Computed Debye temperature, elastic constant C44 and mean nearest-neighbour distance for a set of crystals of space group P-3m1

We calculated the Debye temperature, elastic constant C44 and mean nearest-neighbour distance of 9 crystals of space group P-3m1 at the PET-OMat-S level with UPET. The values are listed in the table below.

```
crystal,elastic Debye temperature (K),C44 (GPa),mean nearest-neighbour distance (Å)
HgSn2Se3,104.4,2.7,2.8585
InBi2N3,305.6,59.5,2.4846
MgSn2Se2S,257.5,35.8,2.8588
Y2O3,381.8,73.1,2.2797
SnPb2Se3,191.0,37.4,3.0694
AlGa2Co2,431.9,56.9,2.4303
PdPtTe2,160.3,14.0,2.8198
MnCoTe2,239.3,35.4,2.6944
ZrHfNbN3,522.3,170.9,2.2451
```

The elastic constant C44 ranges from 2.7 GPa for HgSn2Se3 to 170.9 GPa for ZrHfNbN3. Crystals with a higher elastic constant C44 generally also have a higher Debye temperature, although the trend is not without exceptions. InBi2N3 and AlGa2Co2 provide a counterexample. The elastic constant C44 of InBi2N3 is higher (59.5 GPa against 56.9 GPa), but the Debye temperature of InBi2N3 is lower (305.6 K against 431.9 K). The 3 crystals that contain selenium have a mean elastic constant C44 of 25.3 GPa, compared with 68.3 GPa for the remainder.